Table of net spin moment per atom and density of states near the Fermi level for films that contain iron

Consider 18 films that contain iron. For each of them, net spin moment per atom and density of states near the Fermi level were calculated with PBE, using GPAW, and the results are collected in the table.

| crystal | crystal structure | film | net moment per atom (μB) | DOS within 0.2 eV of the Fermi level (states/eV per atom) |
|---|---|---|---|---|
| MnFe6(100) | C2/m | 13.3 Å | 2.2 | 1.053 |
| FeCo(110) | – | 10 Å, Fe at the surface | 2.2 | 0.655 |
| FeNi3(100) | I4/mmm | 5.3 Å | 1.2 | 1.224 |
| FeMoAs2(100) | Pmn2_1 | 6.7 Å | 0.6 | 0.821 |
| FeNi6Pt(111) | – | 8 Å, Fe at the surface | 0.9 | 1.353 |
| FeSb2(010) | – | 10 Å, Sb at the surface | 0.5 | 0.770 |
| FeCoB(110) | Fmmm | 5.4 Å | 1.1 | 0.851 |
| FeRh2Sb(100) | I4/mmm | 4.0 Å | 0.9 | 1.166 |
| MnFeSe2(11-20) | P-3m1 | 7.6 Å | 1.7 | 0.943 |
| FeCoN(100) | Pmn2_1 | 4.2 Å | 1.0 | 1.142 |
| Fe2CoAg(110) | Pmmm | 4.3 Å | 1.9 | 1.075 |
| Fe4Ag(111) | – | 8 Å, Ag at the surface | 2.0 | 0.821 |
| Al3Fe2(0001) | – | 12 Å, Fe at the surface | 1.0 | 1.119 |
| FeCoNi2(110) | Pmm2 | 6.1 Å | 1.5 | 1.083 |
| Fe2SnSb3(010) | – | 13 Å, Sn at the surface | 0.3 | 0.803 |
| Fe4Co(0001) | R-3m | 12.3 Å | 2.4 | 0.929 |
| VFeB2(010) | Amm2 | 7.5 Å | 0.4 | 0.665 |
| Fe2SiGe(100) | P2_1 | 4.6 Å | 0.9 | 0.657 |

- Reading down the column, Fe4Co(0001) has the largest net spin moment per atom, 2.4 μB, and Fe2SnSb3(010) the smallest, 0.3 μB.
- For this set, knowing density of states near the Fermi level tells us little about net spin moment per atom.
- The 3 crystals that contain antimony have a mean net spin moment per atom of 0.6 μB. The others average 1.4 μB.
- Similar density of states near the Fermi level does not guarantee similar net spin moment per atom, as FeCo(110) (0.655 states/eV per atom, 2.2 μB) and VFeB2(010) (0.665 states/eV per atom, 0.4 μB) show.